Table of volume per atom and minimum optical phonon frequency for crystals of space group R-3

For 11 crystals of space group R-3, volume per atom and minimum optical phonon frequency were computed with PET-MAD-S 1.6+D3(BJ), using UPET 0.3.1, and are collected below. Unlike the other columns, the mean atomic mass was not obtained from the calculations. It follows from the formula.

```json
[
  {"crystal": "InGeTe3", "volume per atom (Å³)": 31.0, "min. optical phonon at Γ (cm⁻¹)": 39.43, "mean atomic mass (u)": 114},
  {"crystal": "MgSbSe3", "volume per atom (Å³)": 25.9, "min. optical phonon at Γ (cm⁻¹)": 61.16, "mean atomic mass (u)": 77},
  {"crystal": "Na2MoSnO6", "volume per atom (Å³)": 11.5, "min. optical phonon at Γ (cm⁻¹)": 65.98, "mean atomic mass (u)": 36},
  {"crystal": "Ba3WO6", "volume per atom (Å³)": 18.2, "min. optical phonon at Γ (cm⁻¹)": 66.05, "mean atomic mass (u)": 69},
  {"crystal": "KTaO3", "volume per atom (Å³)": 15.0, "min. optical phonon at Γ (cm⁻¹)": 85.74, "mean atomic mass (u)": 54},
  {"crystal": "LiAsCl6", "volume per atom (Å³)": 21.7, "min. optical phonon at Γ (cm⁻¹)": 88.65, "mean atomic mass (u)": 37},
  {"crystal": "NaTaO3", "volume per atom (Å³)": 12.6, "min. optical phonon at Γ (cm⁻¹)": 104.44, "mean atomic mass (u)": 50},
  {"crystal": "Mg3WO6", "volume per atom (Å³)": 10.8, "min. optical phonon at Γ (cm⁻¹)": 106.15, "mean atomic mass (u)": 35},
  {"crystal": "LiTaO3", "volume per atom (Å³)": 10.9, "min. optical phonon at Γ (cm⁻¹)": 110.83, "mean atomic mass (u)": 47},
  {"crystal": "AlGaO3", "volume per atom (Å³)": 9.0, "min. optical phonon at Γ (cm⁻¹)": 185.34, "mean atomic mass (u)": 29},
  {"crystal": "LiAsH6", "volume per atom (Å³)": 8.8, "min. optical phonon at Γ (cm⁻¹)": 258.37, "mean atomic mass (u)": 11}
]
```

Crystals with a higher minimum optical phonon frequency tend to have a smaller volume per atom, though not in every case. Not every pair follows the tendency. The minimum optical phonon frequency of LiAsCl6 is higher than that of Na2MoSnO6 (88.65 cm⁻¹ versus 65.98 cm⁻¹), while its volume per atom of 21.7 Å³ is larger than the 11.5 Å³ of Na2MoSnO6. For LiTaO3 110.83 cm⁻¹, NaTaO3 104.44 cm⁻¹, KTaO3 85.74 cm⁻¹, where only one element changes down a group, the minimum optical phonon frequency falls steadily.